# Table of bulk modulus, Young's modulus and lattice parameter c for crystals of space group C222 that contain sulfur

The table below lists the bulk modulus, Young's modulus and lattice parameter c of 7 crystals of space group C222 that contain sulfur, as calculated with Stillinger-Weber in LAMMPS. The mean atomic mass listed for each crystal is fixed by its formula rather than computed.

```
crystal     mean atomic mass (u)  bulk modulus (GPa)  Young's modulus (GPa)   c (Å)
Hg6Te4SeS                  152.1               47.06                  43.00  6.2848
Cd6TeSeS4                   84.1               56.22                  85.58  5.9633
Zn6Te4SeS                   84.5               71.39                  74.63  5.8996
Zn3Te2S                     80.6               81.76                  81.20  5.8986
CdHg2S3                    101.6               65.92                  76.92  5.8526
Zn5Te2SeS2                  72.5               81.72                  82.19  5.7616
Zn5TeSeS3                   63.0               80.52                  76.10  5.6415
```

When the crystals are compared in pairs, the one with the higher mean atomic mass usually also has the larger lattice parameter c. A counterexample is CdHg2S3, whose mean atomic mass (101.6 u) is higher than that of Cd6TeSeS4 (84.1 u) but whose lattice parameter c (5.8526 Å) is smaller than the value for Cd6TeSeS4 (5.9633 Å).

The smallest lattice parameter c was calculated for Zn5TeSeS3, 5.6415 Å, whereas Hg6Te4SeS reaches the largest lattice parameter c in the set, 6.2848 Å. The 4 crystals that contain zinc have a mean lattice parameter c of 5.8003 Å, against 6.0336 Å for the rest.